**The density of states near the Fermi level, outward shift of the neighbours, defect formation energy and maximum shift of a host atom of some silicon vacancies in crystals that contain carbon**

This table covers 12 silicon vacancies in crystals that contain carbon. For each one it gives the density of states near the Fermi level, outward shift of the neighbours, defect formation energy and maximum shift of a host atom. We calculated these with r2SCAN, using the unnamed code.

```
crystal,crystal structure,defect,DOS within 0.4 eV of the Fermi level (states/eV per atom),mean outward shift of neighbours (Å),defect formation energy (eV),max. shift of a host atom (Å)
Si4C,C2/m,"Si vacancy (site 2 of 4), cell of 29 atoms",0.1,-0.3,1.2,0.65
Si5C3,P3m1,"Si vacancy (site 3 of 5), cell of 31 atoms",0.1,0.0,-2.2,0.41
Si2GeSnC2,P3m1,"Si vacancy (next to 4 Ge), cell of 35 atoms",0.1,-0.4,-0.6,0.39
Si9C,R3m,"Si vacancy (site 8 of 9), cell of 39 atoms",0.1,-0.1,3.4,0.24
Si3C,Imm2,"Si vacancy (site 2 of 3), cell of 39 atoms",0.1,0.3,1.6,0.44
Si4Ge3Sn4C5,Pm,"Si vacancy (site 2 of 4), cell of 31 atoms",0.2,0.1,1.0,2.13
Si6GeC5,Cm,"Si vacancy (site 4 of 6), cell of 35 atoms",0.2,0.2,4.6,1.24
Si6GeSnC6,R3m,"Si vacancy (site 3 of 6), cell of 41 atoms",0.2,0.4,6.3,0.44
TaSi5C6,P3m1,"Si vacancy (site 2 of 5), cell of 47 atoms",0.2,0.2,5.8,0.25
NbSi3C4,P3m1,"Si vacancy (site 3 of 3), cell of 31 atoms",0.3,0.3,6.1,0.50
TaSi3C4,Cm,"Si vacancy (site 1 of 3), cell of 23 atoms",0.3,0.1,1.6,0.20
Nb10Si6C,P-31m,"Si vacancy, cell of 33 atoms",0.5,0.0,3.5,0.10
```

In most cases, a higher defect formation energy goes with a larger outward shift of the neighbours. There may be exceptions. The Si vacancy in Si9C does not fit the trend when compared with the Si vacancy in Si4Ge3Sn4C5. It has the higher defect formation energy of the two (3.4 eV and 1.0 eV). However, its outward shift of the neighbours is smaller (-0.1 Å and 0.1 Å). Of all the crystals, the Si vacancy in Si6GeSnC6 has the highest defect formation energy (6.3 eV). The Si vacancy in Si5C3 has the lowest defect formation energy (-2.2 eV). The defects are neutral. Their energies are for atoms exchanged with the pure elements.